Calculated effective electron mass and effective hole mass for crystals that contain zirconium

What you see in the table are the effective electron mass and effective hole mass of 14 crystals that contain zirconium, calculated with PBEsol using VASP. The mean atomic mass is just the formula's atomic masses averaged, so it is not an output of the calculations.

```json
[
  {"crystal": "Zr2Co2BiSb (P-4m2)", "mean atomic mass (u)": 105, "electron mass (mₑ)": 1.6, "hole mass (mₑ)": 1.254},
  {"crystal": "ZrPdGe (half-Heusler)", "mean atomic mass (u)": 90, "electron mass (mₑ)": 0.7, "hole mass (mₑ)": 0.522},
  {"crystal": "ZrHf5N8 (R-3m)", "mean atomic mass (u)": 78, "electron mass (mₑ)": 0.2, "hole mass (mₑ)": 0.626},
  {"crystal": "Zr3Hf3N8 (R-3m)", "mean atomic mass (u)": 66, "electron mass (mₑ)": 0.2, "hole mass (mₑ)": 0.603},
  {"crystal": "Zr3HfS8 (Pm)", "mean atomic mass (u)": 59, "electron mass (mₑ)": 0.3, "hole mass (mₑ)": 0.512},
  {"crystal": "Zr2Hf3O10 (R-3m)", "mean atomic mass (u)": 59, "electron mass (mₑ)": 0.9, "hole mass (mₑ)": 0.706},
  {"crystal": "Sr2ZrPbO6 (Pmm2)", "mean atomic mass (u)": 57, "electron mass (mₑ)": 0.3, "hole mass (mₑ)": 1.359},
  {"crystal": "ZrSn2PbO8 (Cmm2)", "mean atomic mass (u)": 55, "electron mass (mₑ)": 0.3, "hole mass (mₑ)": 1.651},
  {"crystal": "Ba2Zr6BCl17 (I4/m)", "mean atomic mass (u)": 55, "electron mass (mₑ)": 1.8, "hole mass (mₑ)": 1.970},
  {"crystal": "ZrHf2SiO8 (Cmm2)", "mean atomic mass (u)": 50, "electron mass (mₑ)": 0.7, "hole mass (mₑ)": 2.171},
  {"crystal": "Zr3GeO8 (Pmmm)", "mean atomic mass (u)": 40, "electron mass (mₑ)": 0.4, "hole mass (mₑ)": 2.070},
  {"crystal": "Sr4ZrTi3O12 (Pmmm)", "mean atomic mass (u)": 39, "electron mass (mₑ)": 0.6, "hole mass (mₑ)": 1.262},
  {"crystal": "ZrSiGeSnO8 (Pmmm)", "mean atomic mass (u)": 37, "electron mass (mₑ)": 0.3, "hole mass (mₑ)": 2.089},
  {"crystal": "ZrTiO4 (Cm)", "mean atomic mass (u)": 34, "electron mass (mₑ)": 1.9, "hole mass (mₑ)": 1.677}
]
```

- If you sort by effective hole mass, the mean atomic mass tends to drop as you go along. It is a tendency, not a strict rule.
- One pair that breaks the pattern is Zr2Co2BiSb and Zr3HfS8. The effective hole mass of Zr2Co2BiSb is 1.254 mₑ and that of Zr3HfS8 is 0.512 mₑ, yet the mean atomic mass of Zr2Co2BiSb, 105 u, is higher than the 59 u of Zr3HfS8.
- Zr2Co2BiSb (1.254 mₑ) and Sr4ZrTi3O12 (1.262 mₑ) are close in effective hole mass. In mean atomic mass they are clearly apart, at 105 u and 39 u.
- The effective hole mass spans from 0.512 mₑ for Zr3HfS8 up to 2.171 mₑ for ZrHf2SiO8.